Films that contain lead, with computed band gap, electron affinity and ionisation energy

The table below lists the band gap, electron affinity and ionisation energy of 8 films that contain lead, as calculated with r2SCAN in VASP 6.6.1. The crystal structures had been relaxed with LDA before these calculations were made.

| crystal | crystal structure | film | band gap (eV) | electron affinity (eV) | ionisation energy (eV) |
|---|---|---|---|---|---|
| SnPb2TeSe2(110) | I4/mmm | 9.2 Å | 0.391 | 3.60 | 4.0 |
| PbS(001) | – | 15 Å, Pb at the surface | 0.920 | 3.32 | 4.2 |
| Pb5SeS4(110) | I4/mmm | 5.9 Å | 1.689 | 2.65 | 4.3 |
| PbSe(110) | rock salt | 19.2 Å | 0.329 | 4.10 | 4.4 |
| SrPb2S3(001) | – | 9 Å, Pb at the surface | 1.408 | 3.18 | 4.6 |
| Sn2Pb3S5(001) | – | 15 Å, Sn at the surface | 0.727 | 3.86 | 4.6 |
| Pb3TeSeS(11-20) | P3m1 | 8.6 Å | 1.294 | 3.51 | 4.8 |
| BaSnPbO4(001) | – | 13 Å, Pb at the surface | 2.833 | 2.43 | 5.3 |

The band gap and the electron affinity are seen to move in opposite directions in most cases, so that crystals with a larger band gap tend to show a smaller electron affinity. An exception to this is found in Sn2Pb3S5(001) and SnPb2TeSe2(110). The band gap of Sn2Pb3S5(001) is larger (0.727 eV against 0.391 eV), yet its electron affinity is larger, at 3.86 eV compared with 3.60 eV. Of the crystals listed, BaSnPbO4(001) has the largest band gap (2.833 eV), while PbSe(110) has the smallest band gap (0.329 eV).